### Crystals of space group P2_1/c that contain oxygen compared by Young's modulus, mean nearest-neighbour distance, band gap and longitudinal speed of sound

Calculations with PBEsol, run in the unnamed plane-wave code, provide the Young's modulus, mean nearest-neighbour distance, band gap and longitudinal speed of sound of the 10 crystals of space group P2_1/c that contain oxygen in the table below.

```
crystal    Young's modulus (GPa)  mean nearest-neighbour distance (Å)  band gap (eV)  longitudinal speed of sound (km/s)
RbCOF3                        15                                1.599          6.339                                 2.7
Ca2SiO4                      112                                1.826          4.804                                 7.0
Ca2GeO4                       90                                1.915          3.979                                 5.8
ZrO2                         234                                2.082          3.588                                 7.2
BaCaO4                        93                                1.797          2.834                                 5.3
SrMgO4                       126                                1.730          2.701                                 6.4
ScTaPb2O6                    180                                2.116          2.549                                 5.3
Ca2SnO4                       56                                2.052          2.535                                 4.1
CaBeO4                       152                                1.663          2.271                                 7.9
GeSnO4                       303                                1.920          0.964                                 7.4
```

The Young's modulus ranges from 15 GPa for RbCOF3 to 303 GPa for GeSnO4. When we move to crystals whose longitudinal speed of sound is higher, the Young's modulus mostly becomes higher too.

Ca2SiO4 runs against this tendency: its longitudinal speed of sound is higher than that of ScTaPb2O6 (7.0 km/s against 5.3 km/s), yet its Young's modulus is lower (112 GPa against 180 GPa). The Young's modulus drops steadily as we replace one element by the next one down its group: Ca2SiO4 112 GPa, Ca2GeO4 90 GPa, Ca2SnO4 56 GPa. As a rule, PBEsol underestimates band gaps relative to measurement.